## Crystals of space group P-4m2 that contain phosphorus: band gap and lattice parameter a

This table gives calculated values of band gap and lattice parameter a for 10 crystals of space group P-4m2 that contain phosphorus. The calculations were done with PBE+D3 in CP2K. The mean atomic mass is included for comparison. It follows from the formula rather than from the calculations.

```
crystal	mean atomic mass (u)	band gap (eV)	a (Å)
AlGa2InP4	50.6	1.35	3.949
Mg2CdP2	44.6	0.00	3.802
In2PN	68.7	0.00	3.889
In2SbP	95.6	0.00	4.442
Ga2AsP	61.3	0.85	3.959
GaAlP2	39.7	1.64	3.878
Mg2CdAsP	53.4	0.00	3.864
In2AsP	83.9	0.00	4.277
Al2SbP	51.7	0.62	4.122
B2PN	16.7	0.53	2.893
```

The lattice parameter a ranges from 2.893 Å for B2PN up to 4.442 Å for In2SbP. The lattice parameter a and the mean atomic mass tend to rise together in this table, although not without exception.

Not every pair follows this. The mean atomic mass of Al2SbP (51.7 u) is lower than that of In2PN (68.7 u), even though Al2SbP has a larger lattice parameter a, 4.122 Å against 3.889 Å. The 4 crystals that contain indium have a mean lattice parameter a of 4.139 Å, while the rest have a mean of 3.753 Å.